Defect formation energy and maximum shift of a host atom of point defects in crystals that contain palladium

For 6 point defects in crystals that contain palladium, the defect formation energy and maximum shift of a host atom were calculated with rVV10. The calculations were run in the unnamed code, and the results are collected in the table.

```
crystal    crystal structure                                                       defect  defect formation energy (eV)  max. shift of a host atom (Å)
MnFePd6                Fm-3m                                 Fe vacancy, cell of 31 atoms                          1.51                           0.00
PdPtSe4                 P2/m  Pd-on-Se antisite (next to 2 Pd and 1 Pt), cell of 24 atoms                          0.64                           0.47
PdF5                    C2/c                                 Pd vacancy, cell of 35 atoms                          6.44                           1.34
PdPt5Se12               C2/m                            Pt interstitial, cell of 37 atoms                          1.17                           1.41
PdSe2                   Pbca                          Pd-on-Se antisite, cell of 24 atoms                          0.44                           0.16
PdSeS                 P2_1/c            Se-on-Pd antisite (site 1 of 2), cell of 24 atoms                          1.51                           0.22
```

When the maximum shift of a host atom and the defect formation energy are compared across the table, no consistent relation is found. For the Pt interstitial in PdPt5Se12, a maximum shift of a host atom of 1.41 Å is calculated, which is the largest in the table. The smallest maximum shift of a host atom is that of the Fe vacancy in MnFePd6, 0.00 Å. Defect energies are for neutral defects, with atoms exchanged with the pure elements.